This table holds maximum zone-centre phonon frequency without LO shift and mean nearest-neighbour distance for 10 crystals of space group Pm-3m. The values come from MACE-MPA-0 calculations run in MACE.

```
crystal      max. phonon at Γ, no LO shift (cm⁻¹)  mean nearest-neighbour distance (Å)
Sr7CaHf8O24                                835.82                                2.238
Ti3InN                                     367.37                                2.280
TaV3C4                                     636.46                                2.127
Hf4O                                       366.60                                2.425
Cr3InN                                     290.16                                2.128
Ba3PbS4                                    170.08                                3.174
Ba3GaO                                     115.59                                2.962
Ga3InB                                     344.18                                2.430
Sr3SiO                                     249.72                                2.732
Sc3GaN                                     430.81                                2.372
```

Sr7CaHf8O24 tops the table in maximum zone-centre phonon frequency without LO shift with 835.82 cm⁻¹, while Ba3GaO comes last with 115.59 cm⁻¹. There is a tendency for the mean nearest-neighbour distance to be smaller in crystals whose maximum zone-centre phonon frequency without LO shift is higher. The tendency does not hold for Sc3GaN and Cr3InN. The maximum zone-centre phonon frequency without LO shift of Sc3GaN is higher, at 430.81 cm⁻¹ against 290.16 cm⁻¹, but its mean nearest-neighbour distance is larger: 2.372 Å against 2.128 Å.